## Calculated formation energy, effective electron mass and minimum direct gap of crystals of four elements

The table below holds 14 crystals of four elements. Its columns give the formation energy, effective electron mass and minimum direct gap. The values come from calculations with PBEsol in SIESTA 5.4.2. Mean atomic mass needs no calculation of the crystal. The formula fixes it.

| crystal | structure | formation energy (eV/atom) | mean atomic mass (u) | electron mass (mₑ) | minimum direct gap (eV) |
|---|---|---|---|---|---|
| Sc2ZnGeO6 | I4/m | −2.384 | 32.4 | 1.626 | 2.0 |
| La2ZnSiO6 | R-3 | −3.055 | 46.7 | 1.276 | 4.3 |
| Sr2VAlO6 | Fm-3m | −3.098 | 34.9 | 1.175 | 1.4 |
| Lu3CuTe2S3 | P-62m | −0.988 | 104.4 | 0.893 | 1.4 |
| Sc2AlBiO6 | P-6m2 | −2.703 | 42.2 | 0.669 | 2.1 |
| BaLaInO4 | I4mm | −2.615 | 65.0 | 0.652 | 3.4 |
| YSc2In3N6 | P3m1 | −1.106 | 50.6 | 0.477 | 1.6 |
| TaPb2BiO6 | I4/m | −1.827 | 90.0 | 0.389 | 1.9 |
| B5Sb2AsN2 | C2 | 0.124 | 40.1 | 0.280 | 0.9 |
| Na2AgSbBr6 | Fm-3m | −1.009 | 75.5 | 0.262 | 1.9 |
| ScAlBi2O6 | C2/m | −2.225 | 58.6 | 0.215 | 1.6 |
| Zn4HgSeS4 | R3m | −0.640 | 66.9 | 0.128 | 1.0 |
| CaZnCdSe3 | P3m1 | −0.902 | 75.8 | 0.125 | 1.1 |
| MgZnCd2Se4 | P3m1 | −0.725 | 78.8 | 0.094 | 1.0 |

Look at the minimum direct gap and the formation energy side by side. Where the minimum direct gap is larger, the formation energy is mostly lower. Sc2ZnGeO6 and Sr2VAlO6 do not fit the tendency. Sc2ZnGeO6 has a larger minimum direct gap (2.0 eV, against 1.4 eV for Sr2VAlO6). Its formation energy is higher all the same (−2.384 eV/atom, against −3.098 eV/atom). The 7 crystals that contain oxygen have a mean minimum direct gap of 2.4 eV. The others have a mean of 1.3 eV.